For 6 crystals of space group R-3m, the table gives the Debye temperature, elastic constant C13 and lattice parameter a. The values come from calculations with r2SCAN+rVV10, carried out in VASP 6.6.1.

| crystal | elastic Debye temperature (K) | C13 (GPa) | a (Å) |
|---|---|---|---|
| ScGaN2 | 688 | 102.76 | 3.113 |
| ZrGeN2 | 572 | 86.79 | 3.259 |
| GaInN2 | 557 | 98.93 | 3.136 |
| HfGeN2 | 485 | 90.69 | 3.223 |
| GeSnN2 | 474 | 103.67 | 3.282 |
| InAuO2 | 257 | 118.41 | 3.307 |

Of all crystals in the table, ScGaN2 has the highest Debye temperature, at 688 K. The lowest Debye temperature belongs to InAuO2, at 257 K. The Debye temperature mostly falls as the lattice parameter a rises. ZrGeN2 and GaInN2 form an exception. The lattice parameter a of ZrGeN2 (3.259 Å) is larger than that of GaInN2 (3.136 Å). Even so, the Debye temperature of ZrGeN2 (572 K) is higher than that of GaInN2 (557 K).